The table lists 8 tungsten-doped crystals that contain selenium with their change in volume per atom and gap between filled and empty levels, all calculated with rev-vdW-DF2 in VASP 6.6.1.

| crystal | crystal structure | defect | change in volume (%) | gap between filled and empty levels (eV) |
|---|---|---|---|---|
| Mo2SeS3 | Imm2 | W-doped, cell of 24 atoms | 0.154 | 0.8 |
| Mo4Se5S3 | P3m1 | W-doped, cell of 36 atoms | 0.065 | 0.3 |
| Mo4Se7S | P3m1 | W-doped, cell of 36 atoms | 0.057 | 0.7 |
| SnSe2 | CdI2 type | W-doped, cell of 27 atoms | -1.701 | 0.0 |
| MoSe2 | P6_3/mmc | W-doped, cell of 24 atoms | 0.099 | 0.8 |
| MoTeSe | P-6m2 | W-doped, cell of 24 atoms | 0.123 | 0.6 |
| Mo4Te7Se | P3m1 | W-doped, cell of 36 atoms | 0.009 | 0.5 |
| ZrSe2 | CdI2 type | W-doped, cell of 27 atoms | -3.098 | 0.0 |

The largest change in volume per atom in the set belongs to W-doped Mo2SeS3 at 0.154 %, the smallest to W-doped ZrSe2 at -3.098 %. On the whole, the gap between filled and empty levels rises with the change in volume per atom: where the change in volume per atom is larger, the gap between filled and empty levels tends to be larger too. Compare W-doped Mo4Se5S3 and W-doped Mo4Se7S: the change in volume per atom is 0.065 % for W-doped Mo4Se5S3 and 0.057 % for W-doped Mo4Se7S, while the gap between filled and empty levels is 0.3 eV and 0.7 eV. So here the larger change in volume per atom goes with the smaller gap between filled and empty levels.